# Results for crystals that contain zinc: maximum atomic spin moment and degree of spin polarisation near the Fermi level

The table below lists the maximum atomic spin moment and degree of spin polarisation near the Fermi level of 16 crystals that contain zinc, as calculated with LDA in VASP 6.6.1.

```
crystal    structure  max. spin moment of an atom (μB)  degree of spin polarisation (%)
GdZn       CsCl type                             6.881                             2.75
Mn6ZnAuN2     P4/mmm                             2.781                             7.95
NaMn6ZnN2     P4/mmm                             2.485                            10.93
Mn6ZnInN2     P4/mmm                             1.058                            14.01
Mn6ZnAgN2     P4/mmm                             2.680                            14.79
Mn6ZnGeC2     P4/mmm                             1.541                            18.30
MnZn2Ni       P4/mmm                             2.391                            20.51
ZnCu2SnO4      P-3m1                             0.146                            29.81
Mn2ZnTe3       P-3m1                             3.421                            33.13
MnZnTe2          R3m                             3.993                            45.07
ZnCoO2          P3m1                             2.181                            48.26
ZnInCo4        P-6m2                             1.380                            67.31
Sm2YZn4Cd       R-3m                             5.448                            76.41
CeZnSbO       P4/nmm                             0.852                            93.10
NdZnSbO       P4/nmm                             2.954                            95.78
ZnCuF4          Cmmm                             0.718                            99.91
```

Looking at the maximum atomic spin moment column, GdZn stands at the top with 6.881 μB, whereas ZnCu2SnO4, at 0.146 μB, has the smallest maximum atomic spin moment of the table. Within this set of crystals, the degree of spin polarisation near the Fermi level does not depend on the maximum atomic spin moment in any evident manner.